### Data on crystals that contain silicon: volume per atom and formation energy

The values in this table are calculated volume per atom and formation energy for 13 crystals that contain silicon, obtained with r2SCAN as implemented in the unnamed code.

| crystal | structure | volume per atom (Å³) | formation energy (eV/atom) |
|---|---|---|---|
| CuSiSN | P6_3mc | 19.5 | 0.470 |
| Hf2TaNbSi4 | Pmmm | 16.5 | -0.348 |
| Ti2CdSi | I4/mmm | 16.3 | -0.258 |
| Zr2SiC | Pmmn | 16.3 | -0.762 |
| Pd4SiGe3 | P2_1/m | 15.8 | -0.441 |
| ZrTa2NbSi8 | Amm2 | 15.3 | -0.382 |
| TaSiGe | Cm | 15.3 | -0.244 |
| Hf6CoNi3Si6 | Cm | 15.0 | -0.881 |
| PtIrSi | half-Heusler | 14.9 | -0.734 |
| Si6GeSnC4 | P1 | 13.7 | 0.257 |
| Ni8Si3Ge5 | Pm | 12.8 | -0.330 |
| CdSiN2 | Pna2_1 | 11.9 | -0.733 |
| TiSiC2 | P-4m2 | 11.7 | -0.193 |

Sorting the crystals by formation energy reveals no clear pattern in the volume per atom. At 0.470 eV/atom, the formation energy of CuSiSN is the highest in the table. The lowest is that of Hf6CoNi3Si6, at -0.881 eV/atom.